The table lists the maximum gap near the Fermi level and defect formation energy of 11 point defects in crystals that contain magnesium. All values were calculated with LDA in Quantum ESPRESSO 7.5.

```
crystal,crystal structure,defect,max. gap near the Fermi level (eV),defect formation energy (eV)
MgZnF4,Cmmm,"Mg vacancy, cell of 23 atoms",5.2,12.31
Mg2ZnO3,P-3m1,"Mg vacancy (site 1 of 2), cell of 47 atoms",2.8,8.00
Mg4CdCuO6,P2/m,"O vacancy (site 4 of 4), cell of 23 atoms",0.3,5.23
Mg3Zn2CdO6,P3m1,"O vacancy (next to 1 Mg and 3 Zn), cell of 35 atoms",0.6,4.99
Mg3Zn5O8,Amm2,"O vacancy (site 5 of 5), cell of 31 atoms",1.9,4.69
Mg2TiGeO6,R3,"Cu interstitial, cell of 41 atoms",1.3,4.16
MgZnCd4Se6,Pm,"Se vacancy (site 2 of 6), cell of 23 atoms",1.3,2.73
MgZn4CdO6,P3m1,"O vacancy (site 1 of 6), cell of 35 atoms",1.1,2.04
MgTe,zinc blende,"Te vacancy, cell of 31 atoms",1.8,1.84
MgZnCdHgTe4,I-4,"Zn-on-Mg antisite, cell of 32 atoms",0.6,0.94
CaMg3O8,R-3,"Ca-on-Mg antisite, cell of 24 atoms",3.1,-0.33
```

- For the Mg vacancy in MgZnF4, the maximum gap near the Fermi level is 5.2 eV. No other crystal here reaches that. At the other end stands the O vacancy in Mg4CdCuO6, with 0.3 eV.
- Here the defect formation energy does not follow the maximum gap near the Fermi level in any clear pattern.
- Split the table in two. The 5 crystals that contain cadmium average 0.8 eV in maximum gap near the Fermi level. The others average 2.7 eV.

The defects are neutral. Their energies are for atoms exchanged with the pure elements.